**Table of Debye temperature and bulk modulus for crystals of space group I-42m**

For 9 crystals of space group I-42m, the Debye temperature and bulk modulus were calculated with PBE, using VASP, and are collected in the following table.

```
crystal,elastic Debye temperature (K),bulk modulus (GPa)
Si7C,701.16,108
Be3CdO4,654.18,170
LaLuAl2O6,603.69,192
Si7Ge,570.58,85
Si7Sn,504.33,79
Si7Pb,430.29,75
KNa2PS4,247.22,23
Li3PSe4,206.75,27
KTaAg2S4,140.96,32
```

The highest bulk modulus in the table is found for LaLuAl2O6 (192 GPa), and the lowest for KNa2PS4 (23 GPa). Where the bulk modulus is higher, the Debye temperature is mostly higher too. This does not hold for LaLuAl2O6 and Si7C. The bulk modulus of LaLuAl2O6 is higher (192 GPa against 108 GPa), but its Debye temperature is lower, at 603.69 K against 701.16 K. When one element is exchanged for heavier members of the same group, as in Si7Ge 85 GPa, Si7Sn 79 GPa, Si7Pb 75 GPa, the bulk modulus falls at each step.

Whether all of these crystals can actually be made is not shown by such calculations, and some exist only on paper.